### Crystals that contain yttrium, calculated longitudinal speed of sound, density, elastic constant C11 and minimum optical phonon frequency

Below are 11 crystals that contain yttrium with their longitudinal speed of sound, density, elastic constant C11 and minimum optical phonon frequency. All values were calculated with PBE using VASP.

| crystal | structure | longitudinal speed of sound (km/s) | density (g/cm³) | C11 (GPa) | min. optical phonon at Γ (cm⁻¹) |
|---|---|---|---|---|---|
| YSc4N5 | I4/m | 9.05 | 4.6 | 372.74 | 181 |
| YAl2 | cubic Laves | 6.41 | 3.9 | 172.63 | 156 |
| KYF4 | R-3m | 4.97 | 3.4 | 97.08 | 87 |
| Cs2NaYF6 | Fm-3m | 3.53 | 4.2 | 49.50 | 63 |
| YTaSi2O8 | I-4m2 | 7.65 | 5.6 | 372.93 | 125 |
| YSc2GaN4 | P4/mmm | 7.99 | 5.2 | 331.04 | −165 |
| YAl2InN4 | P-42m | 6.81 | 4.8 | 190.20 | 134 |
| YScInN3 | P-3m1 | 7.13 | 6.1 | 330.59 | 70 |
| Y2ZnRh | P4/mmm | 4.22 | 6.7 | 116.02 | 91 |
| YSc2InN4 | I-4m2 | 7.61 | 5.7 | 308.43 | 134 |
| YAsO4 | I4_1/amd | 6.47 | 4.7 | 212.29 | 97 |

On the whole, sorting by elastic constant C11 also sorts by longitudinal speed of sound, with some departures. YTaSi2O8 and YSc4N5 do not fit. The elastic constant C11 is higher for YTaSi2O8 (372.93 GPa against 372.74 GPa), while the longitudinal speed of sound of YTaSi2O8 is lower (7.65 km/s against 9.05 km/s). For the 4 crystals that contain scandium, the mean elastic constant C11 is 335.70 GPa, against 172.95 GPa for the others.

In the table, a negative phonon frequency stands for an imaginary one, and any imaginary frequency means the structure is unstable as given.